### Poisson's ratio and volume per atom of crystals that contain rhodium

Table 1 lists the Poisson's ratio and volume per atom of 8 crystals that contain rhodium, calculated at the PBEsol level with SIESTA.

```
crystal     structure  Poisson's ratio  volume per atom (Å³)
TaCo2Rh        P4/mmm           0.2701                  12.5
RhSi            P2_13           0.3235                  12.9
CuRh3            Pmmm           0.3006                  13.1
AlRh        CsCl type           0.2911                  13.2
Cu2AgRh          P2/m           0.3458                  13.4
YRh3B           Pm-3m           0.2945                  14.4
CuAg2Rh          Cmmm           0.3463                  14.7
In2Rh    antifluorite           0.3709                  21.0
```

There is a clear tendency for the volume per atom to be larger in crystals whose Poisson's ratio is higher. For RhSi and AlRh, the trend does not hold: the Poisson's ratio is 0.3235 for RhSi and 0.2911 for AlRh, whereas the volume per atom is 12.9 Å³ and 13.2 Å³, respectively, so the volume per atom of RhSi is smaller. At 0.3709, the Poisson's ratio of In2Rh is the highest in the table. That of TaCo2Rh, 0.2701, is the lowest.